Volume per atom and density for a set of crystals of space group Pm-3m

We calculated the volume per atom and density of 17 crystals of space group Pm-3m with rSCAN in GPAW, and the table summarizes the results. The mean atomic mass is included for reference. It is fixed by the formula, not computed.

<table>
<tr><th>crystal</th><th>mean atomic mass (u)</th><th>volume per atom (Å³)</th><th>density (g/cm³)</th></tr>
<tr><td>LaAl6</td><td>43.0</td><td>31.40</td><td>2.27</td></tr>
<tr><td>Sn</td><td>118.7</td><td>28.62</td><td>6.89</td></tr>
<tr><td>In</td><td>114.8</td><td>28.02</td><td>6.80</td></tr>
<tr><td>Mg4Se3S</td><td>45.8</td><td>19.75</td><td>3.85</td></tr>
<tr><td>Bi</td><td>209.0</td><td>34.70</td><td>10.00</td></tr>
<tr><td>LaGa6</td><td>79.6</td><td>28.53</td><td>4.63</td></tr>
<tr><td>Na3LiI4</td><td>72.9</td><td>32.39</td><td>3.74</td></tr>
<tr><td>Mg3PN</td><td>23.6</td><td>14.29</td><td>2.74</td></tr>
<tr><td>S</td><td>32.1</td><td>16.94</td><td>3.14</td></tr>
<tr><td>ScGa3N4</td><td>38.8</td><td>9.96</td><td>6.46</td></tr>
<tr><td>Ge</td><td>72.6</td><td>19.16</td><td>6.30</td></tr>
<tr><td>LaB6</td><td>29.1</td><td>10.18</td><td>4.75</td></tr>
<tr><td>Sb</td><td>121.8</td><td>29.60</td><td>6.83</td></tr>
<tr><td>NaLi3I4</td><td>68.9</td><td>29.23</td><td>3.92</td></tr>
<tr><td>Mg3SbN</td><td>41.7</td><td>16.39</td><td>4.23</td></tr>
<tr><td>Sr3PbO</td><td>97.2</td><td>27.66</td><td>5.84</td></tr>
<tr><td>Se</td><td>79.0</td><td>22.24</td><td>5.90</td></tr>
</table>

Crystals with a larger volume per atom mostly have a higher mean atomic mass as well, though this is a tendency and not a strict rule. The trend does not hold for LaAl6 and Sr3PbO. The volume per atom is 31.40 Å³ for LaAl6 and 27.66 Å³ for Sr3PbO, while the mean atomic mass is 43.0 u and 97.2 u respectively, so the mean atomic mass of LaAl6 is lower. If we separate out the 3 crystals that contain nitrogen, their mean volume per atom comes to 13.55 Å³, against 25.60 Å³ for the rest. Bi has the largest volume per atom in the table (34.70 Å³), and ScGa3N4 the smallest (9.96 Å³).